**Calculated change in volume per atom and distance to the site's neighbours of point defects in crystals that contain indium**

For each of the 7 point defects in crystals that contain indium below, the change in volume per atom and distance to the site's neighbours were calculated with SCAN, using GPAW.

| crystal | crystal structure | defect | change in volume (%) | mean distance to neighbours (Å) |
|---|---|---|---|---|
| Ga2In5P7 | Imm2 | Pb-doped, cell of 28 atoms | 1.7 | 2.696 |
| GaIn3P4 | Amm2 | 25% Se | 6.8 | 2.653 |
| GaInSb2 | P3m1 | 25% Sn | -0.4 | 2.773 |
| AlInPt | I-4m2 | 25% Ag, +3.6% biaxial strain in the (001) plane | 1.2 | 2.781 |
| GaInAs2 | P-4m2 | 25% Ge | 0.1 | 2.540 |
| GaInN2 | Pmn2_1 | 25% S | 18.8 | 2.437 |
| LuInAu2 | Heusler | 25% Sc | -1.2 | 2.894 |

Crystals with a larger change in volume per atom generally have a smaller distance to the site's neighbours, though not without exception. Pb-doped Ga2In5P7 does not follow this pattern: its change in volume per atom is larger than that of GaInAs2 with 25% Ge (1.7 % against 0.1 %), yet its distance to the site's neighbours is larger (2.696 Å against 2.540 Å). The change in volume per atom is largest for GaInN2 with 25% S, at 18.8 %, and smallest for LuInAu2 with 25% Sc, at -1.2 %.